Computed volume per atom and density for a set of crystals of space group Pmmm

Below we give the volume per atom and density for 13 crystals of space group Pmmm, as calculated with PBE in VASP. We derive the mean atomic mass from each formula, independently of the calculations.

```
crystal	volume per atom (Å³)	density (g/cm³)	mean atomic mass (u)
AsTe2	30.93	5.908	110.0
Cd	27.56	6.773	112.4
Sc3ZrF2	21.44	3.409	44.0
AlN	12.14	2.804	20.5
SnO3	13.91	4.975	41.7
Br	43.95	3.019	79.9
Hf3S5	16.71	8.643	87.0
TaTeI2	39.23	5.951	140.6
Si	16.43	2.838	28.1
MgGa3As3	23.89	4.550	65.5
Al2P	20.48	2.296	28.3
I	55.79	3.777	126.9
As	22.45	5.542	74.9
```

The mean atomic mass and the density follow a common trend: where the mean atomic mass is higher, the density is usually higher too. Compared with SnO3, Br has a higher mean atomic mass (79.9 u against 41.7 u), yet a lower density (3.019 g/cm³ against 4.975 g/cm³), contrary to the trend. Density is the mean atomic mass divided by the volume per atom. In Br each atom occupies 43.95 Å³, against 13.91 Å³ in SnO3, and this more than compensates for the heavier atoms, so Br is the less dense crystal. Of all entries, Hf3S5 shows the highest density, at 8.643 g/cm³, while Al2P shows the lowest density, at 2.296 g/cm³.